Below are the net spin moment per atom, volume per atom and formation energy of 11 crystals that contain cadmium. All values were calculated with r2SCAN, using the unnamed plane-wave code.

```
crystal              net moment per atom (μB)  volume per atom (Å³)  formation energy (eV/atom)
Pr3CdC (Pm-3m)                           1.55                 26.98                      −0.331
Mn3Cd2Re3Ge4 (Cmmm)                      0.86                 17.68                       0.158
MgCd3Co2O6 (P31m)                        0.50                 13.93                      −1.369
MnCd3Te4 (Pmm2)                          0.00                 34.27                      −0.576
CdNiO2 (P3m1)                            0.51                 13.57                      −0.905
Mn2CdHgS4 (P3m1)                         1.25                 23.95                      −0.794
La2MnCdO6 (R-3)                          0.30                 12.90                      −2.780
MnCd2Re5Ge4 (Cmmm)                       0.30                 17.84                       0.309
V2MnCdO7 (C2)                            0.45                 13.22                      −2.300
VCd3 (I4/mmm)                            0.82                 19.85                       0.179
MnCd4Te4Se (R3m)                         0.50                 33.27                      −0.596
```

The largest net spin moment per atom belongs to Pr3CdC (1.55 μB), the smallest net spin moment per atom to MnCd3Te4 (0.00 μB). No clear connection between the formation energy and the net spin moment per atom can be seen here. Whether every crystal listed here can be made is not determined by these calculations, and some are known only as calculated structures.